## Band gap and bulk modulus across a set of crystals that contain arsenic

The values in this table were calculated, not taken from elsewhere: band gap and bulk modulus for 12 crystals that contain arsenic, from PBEsol runs in the unnamed plane-wave code.

```
crystal,structure,band gap (eV),bulk modulus (GPa)
Ga6Sb3As2P,P3m1,0.000,60.11
Sc2AlGa3As6,P31m,0.839,63.46
Al3GaSbAs2P,Cm,0.774,68.89
AlIn2BiAs2,Cm,0.000,51.29
Zn3Al3Sb2AsSe3,Cm,0.474,58.96
Al4Sb3As,Amm2,0.450,57.07
Al2B4AsP5,Pmm2,0.000,126.03
ZrPd7As2,I4/mmm,0.000,171.15
Mg3AsP,Cmme,0.444,55.36
Sc3AgAs2Se2,P-4m2,1.007,56.47
Ga8As4P3N,R3m,0.000,80.09
Al2GaAs2P,P3m1,1.173,76.01
```

A close pair in bulk modulus was Al4Sb3As and Sc3AgAs2Se2, at 57.07 GPa and 56.47 GPa. Their band gap was not close at all: 0.450 eV and 1.007 eV. Plotting the band gap against the bulk modulus for these crystals gave no clear pattern. As is usual for PBEsol, the calculated band gaps were likely smaller than measured ones.